# Table of densities of states near the Fermi level for crystals that contain silicon

For 11 crystals that contain silicon I calculated the densities of states near the Fermi level with PBE, using CP2K, and collected the results below. Mean atomic mass is listed for reference. It follows from the formula.

| crystal | DOS within 0.2 eV of the Fermi level (states/eV per atom) | mean atomic mass (u) |
|---|---|---|
| Nb2SiN3 (P-3m1) | 0.42 | 43 |
| Co2PdSi6 (Immm) | 0.29 | 44 |
| Ti2MoSi5Ge (Cm) | 0.44 | 45 |
| Ni6Si2Ge (P-62m) | 0.43 | 53 |
| TaSiC2 (R3m) | 0.37 | 58 |
| TiTaSi2 (Pmm2) | 0.56 | 71 |
| SiGe2Sn (R-3m) | 0.19 | 73 |
| Hf2TiMoSi4 (Pmmm) | 0.60 | 77 |
| Ga3Pd4Si (R3) | 0.21 | 83 |
| ZrIrSi2 (Pmn2_1) | 0.42 | 85 |
| WSi (WC type) | 0.32 | 106 |

Of all the crystals here, SiGe2Sn has the lowest density of states near the Fermi level, 0.19 states/eV per atom, and Hf2TiMoSi4 the highest, 0.60 states/eV per atom. Mean atomic mass and density of states near the Fermi level don't follow each other in any obvious way here.